# Results for point defects in crystals that contain bromine: change in volume per atom and distance to the site's neighbours

Each row is one of 17 point defects in crystals that contain bromine. The columns hold the change in volume per atom and distance to the site's neighbours. We calculated them in MACE 0.3.16 with MACE-MPA-0+D3(BJ).

| crystal | crystal structure | defect | change in volume (%) | mean distance to neighbours (Å) |
|---|---|---|---|---|
| Sr2BrN | R-3m | O-doped, cell of 28 atoms | -0.44 | 2.6276 |
| NiBr2 | R-3m | 14.3% In | 3.80 | 2.6934 |
| BiSBr | Pnma | Ge-doped, cell of 24 atoms | -0.47 | 2.7988 |
| Al2Se2BrCl | Pmm2 | S-doped, −1.2% biaxial strain in the (001) plane, cell of 24 atoms | 0.20 | 2.2376 |
| Cs3RbI2Br2 | R-3m | S-doped, cell of 32 atoms | -0.07 | 3.4482 |
| LaBr3 | P6_3/m | Se-doped, cell of 24 atoms | 0.28 | 3.4418 |
| Al2PBrCl2 | P2/m | Zr-doped, cell of 24 atoms | 2.12 | 2.5297 |
| Mg2VBr6 | P-31m | 5.56% Se | -0.17 | 2.5269 |
| Mo2SBr2 | Cmcm | Se-doped, cell of 30 atoms | -1.58 | 2.5411 |
| RbKIBr | P4/mmm | 12.5% Ba | -2.45 | 3.3332 |
| CdHgBr4 | P-4m2 | Al-doped, +2% biaxial strain in the (001) plane, cell of 24 atoms | -3.75 | 2.3467 |
| Ba2BrClF2 | P4mm | O-doped, cell of 24 atoms | 0.26 | 2.9901 |
| K2PdBr4 | P4/mmm | Se-doped, cell of 28 atoms | -1.09 | 2.3757 |
| KBr | CsCl type | Se-doped, cell of 32 atoms | 0.91 | 3.2991 |
| Ir2Br3Cl3 | Pm | S-doped, cell of 32 atoms | -0.52 | 2.2257 |
| CdHgI2Br2 | P-4m2 | S-doped, cell of 24 atoms | -0.61 | 2.4396 |
| BeBr2 | Ibam | 5% Se | 0.32 | 2.1539 |

The change in volume per atom spans a range from -3.75 % for Al-doped CdHgBr4 to 3.80 % for NiBr2 with 14.3% In. Knowing the distance to the site's neighbours of a crystal in this table does not tell you much about its change in volume per atom. Zr-doped Al2PBrCl2 and Se-doped Mo2SBr2 have nearly the same distance to the site's neighbours, 2.5297 Å and 2.5411 Å. Their change in volume per atom differs clearly: 2.12 % against -1.58 %.